### Films that contain aluminium: calculated work function, surface energy and density of states near the Fermi level

We computed the work function, surface energy and density of states near the Fermi level of 8 films that contain aluminium with PBEsol in Quantum ESPRESSO. The values are listed below.

```
crystal,crystal structure,film,work function (eV),surface energy (J/m²),DOS within 0.2 eV of the Fermi level (states/eV per atom)
AlNiCu2(11-20),R-3m,3.9 Å,4.59,1.80,0.89
TiTaAl4(010),Amm2,5.9 Å,4.37,1.98,0.61
Al3Ni(11-20),R-3m,8.4 Å,4.23,1.43,0.41
ZrAlC2(110),P4/mmm,11.4 Å,4.14,1.27,0.62
TiAl2Co(11-20),R3m,7.1 Å,3.89,1.50,0.88
BaAl2In2(010),Imm2,7.1 Å,3.74,0.74,0.65
MgAl(001),P2/m,22.7 Å,3.71,0.66,0.41
Al2CS(11-20),R3m,5.1 Å,3.67,0.96,0.24
```

Of all entries, AlNiCu2(11-20) shows the largest work function, at 4.59 eV, while Al2CS(11-20) shows the smallest work function, at 3.67 eV. In most cases, a larger work function goes together with a higher surface energy. The trend does not hold for AlNiCu2(11-20) and TiTaAl4(010). Although AlNiCu2(11-20) has the larger work function of the two (4.59 eV against 4.37 eV), its surface energy is lower than that of TiTaAl4(010) (1.80 J/m² against 1.98 J/m²).